We start from 10 mercury vacancies. For each of them the table gives the maximum shift of a host atom and defect formation energy, calculated at the PET-OMat-S level with UPET 0.3.1.

| crystal | crystal structure | defect | max. shift of a host atom (Å) | defect formation energy (eV) |
|---|---|---|---|---|
| HgCdTe2 | Cm | Hg vacancy (site 2 of 3), cell of 35 atoms | 0.27 | 1.392 |
| Na2Li4HgPb | P4/mmm | Hg vacancy, cell of 31 atoms | 0.13 | 1.385 |
| Cd3HgSe4 | R3m | Hg vacancy, cell of 31 atoms | 0.25 | 2.026 |
| Hg2PBr | R3m | Hg vacancy (3-fold site), cell of 27 atoms | 0.91 | 1.462 |
| K4HgP2 | R-3m | Hg vacancy, cell of 27 atoms | 0.18 | 2.566 |
| Mg2ZnHg2Te5 | Cm | Hg vacancy (site 1 of 2), cell of 29 atoms | 0.31 | 1.763 |
| NaLiHg | P-6m2 | Hg vacancy, cell of 35 atoms | 0.13 | 1.014 |
| CdHgS2 | P-4m2 | Hg vacancy, cell of 31 atoms | 0.15 | 2.638 |
| LiHg3 | P6_3/mmc | Hg vacancy, cell of 23 atoms | 0.41 | 0.219 |
| HgTe | wurtzite | Hg vacancy, cell of 35 atoms | 0.27 | 1.222 |

Sorting the crystals by maximum shift of a host atom does not bring any order into the defect formation energy.

All defects here are neutral. Their energies refer to atoms exchanged with the pure elements.